Poisson's ratio and Debye temperature across crystals of space group Cmc2_1 that contain nitrogen, calculated values

The Poisson's ratio and Debye temperature of 7 crystals of space group Cmc2_1 that contain nitrogen are tabulated below. I obtained them from calculations with PET-OMat-S, carried out in UPET.

| crystal | Poisson's ratio | elastic Debye temperature (K) |
|---|---|---|
| Al3PN2 | 0.2317 | 784.3 |
| B3P2N | 0.1403 | 1191.0 |
| Al2InN3 | 0.2476 | 657.1 |
| TaNbN2 | 0.2276 | 653.6 |
| CrMo2N3 | 0.2466 | 720.2 |
| Al3P2N | 0.2683 | 615.1 |
| ScZr2HfN | 0.2662 | 346.9 |

I see a tendency for the Poisson's ratio to run against the Debye temperature: where the Debye temperature is higher, the Poisson's ratio is mostly lower. An example against the trend: CrMo2N3 has a higher Debye temperature than TaNbN2, 720.2 K compared with 653.6 K, and still a higher Poisson's ratio, 0.2466 compared with 0.2276. Of all entries, Al3P2N shows the highest Poisson's ratio (0.2683), while B3P2N shows the lowest Poisson's ratio (0.1403).